**Crystals of space group Immm: calculated phonon-limited resistivity at 300 K, volume per atom, Drude plasma energy and electron mean free path at 300 K**

For this exercise we take 7 crystals of space group Immm and tabulate their phonon-limited resistivity at 300 K, volume per atom, Drude plasma energy and electron mean free path at 300 K, values that were calculated with PBEsol using the unnamed plane-wave code.

| crystal | resistivity from phonons at 300 K (μΩ cm) | volume per atom (Å³) | Drude plasma energy (eV) | electron mean free path at 300 K (nm) |
|---|---|---|---|---|
| CoW2B2 | 17.5 | 10.085 | 4.369 | 6.54 |
| NiW2B2 | 24.1 | 10.155 | 3.476 | 8.08 |
| Hf3CN2 | 11.1 | 11.692 | 7.225 | 8.59 |
| Cu2Rh | 8.9 | 12.210 | 5.579 | 9.99 |
| PtRu2 | 9.1 | 13.882 | 7.018 | 7.77 |
| TiMo3 | 7.9 | 15.267 | 6.423 | 11.43 |
| WMo3 | 5.5 | 15.422 | 8.204 | 13.72 |

The volume per atom ranges from 10.085 Å³ for CoW2B2 up to 15.422 Å³ for WMo3. There is a general tendency for the phonon-limited resistivity at 300 K to be lower in crystals whose volume per atom is larger, even if not every pair follows it. One exception is NiW2B2 compared with CoW2B2. Its volume per atom of 10.155 Å³ exceeds the 10.085 Å³ of CoW2B2, while its phonon-limited resistivity at 300 K of 24.1 μΩ cm is higher than the 17.5 μΩ cm of CoW2B2.